Crystals that contain selenium and their calculated band gaps

The band gaps given below for 8 crystals that contain selenium come from calculations with rVV10 in VASP 6.6.1. Before the calculations, the structures were relaxed with a different method, PBE. The column of mean atomic masses is derived from the formulas, not from the calculations.

| crystal | mean atomic mass (u) | band gap (eV) |
|---|---|---|
| NaLi2ZrCuSe4 (P-42m) | 56 | 1.98 |
| Ge3PbSe2S2 (Imm2) | 81 | 0.49 |
| NaLi2HfCuSe4 (P-42m) | 66 | 2.00 |
| LaCuSeO (P4/nmm) | 74 | 1.46 |
| In2SeS2 (C2) | 75 | 0.00 |
| Sr2Zr2Se5O (Amm2) | 77 | 0.35 |
| RuMoTe2Se2 (P2/m) | 102 | 0.00 |
| PbSe (rock salt) | 143 | 0.32 |

Although the mean atomic mass is almost identical for LaCuSeO (74 u) and In2SeS2 (75 u), the band gap is 1.46 eV for the former and 0.00 eV for the latter. The mean atomic mass and the band gap broadly move in opposite directions: a higher mean atomic mass usually comes with a smaller band gap. Ge3PbSe2S2 and In2SeS2 run against this tendency. Although the mean atomic mass of Ge3PbSe2S2 is higher, 81 u as against 75 u, its band gap (0.49 eV) is larger than that of In2SeS2 (0.00 eV). For the 3 crystals that contain copper, the mean band gap comes to 1.81 eV, and for the rest it comes to 0.23 eV.